**Calculated elastic constant C13, transverse speed of sound, elastic constant C11 and elastic constant C33 of crystals that contain phosphorus**

Below are elastic constant C13, transverse speed of sound, elastic constant C11 and elastic constant C33 of 18 crystals that contain phosphorus, all computed with SevenNet-0 in SevenNet 0.13.0.

```
crystal     structure  C13 (GPa)  transverse speed of sound (km/s)  C11 (GPa)  C33 (GPa)
HfTiPC         P4/mmm         47                             3.784        333     459.14
Hf2PC           P-3m1        129                             2.600        244     294.17
CaAgP           P-62m         49                             2.184        101     106.58
YPbPS          P4/mmm         25                             2.223        123     147.99
GaIn2As2P       I-4m2         39                             2.156         87      77.87
Li3LaAsP         P3m1         32                             2.865        109     108.12
MoP           WC type        222                             3.106        268     441.01
In7Sb2P5          R3m         30                             1.786         68      74.16
CdSiP2          I-42d         58                             2.484         99      79.95
CoNiAsP         P-3m1        126                             2.105        237     184.83
Nb6PC5          P-31m        171                             2.335        297     346.64
B2AsP           P-4m2        119                             3.800        244     191.84
Al2AsP          P-4m2         66                             3.461        134     124.09
Ga7Sb2P5          R3m         41                             2.250         93     107.46
In2SbP          P-4m2         34                             1.586         59      58.92
Al5As3P2          R3m         47                             3.381        131     133.51
In2AsP          P-4m2         38                             2.098         85      68.30
Ga5SbAs2P2        R3m         37                             2.269         92     108.23
```

A higher elastic constant C11 tends to go with a higher transverse speed of sound. CoNiAsP and CdSiP2 break the pattern. The elastic constant C11 of CoNiAsP is higher (237 GPa against 99 GPa), but its transverse speed of sound is lower (2.105 km/s against 2.484 km/s).

Transverse speed of sound ranges from 1.586 km/s for In2SbP to 3.800 km/s for B2AsP. Averaged over the 4 crystals that contain indium, the transverse speed of sound is 1.907 km/s. Over the remaining crystals it is 2.775 km/s.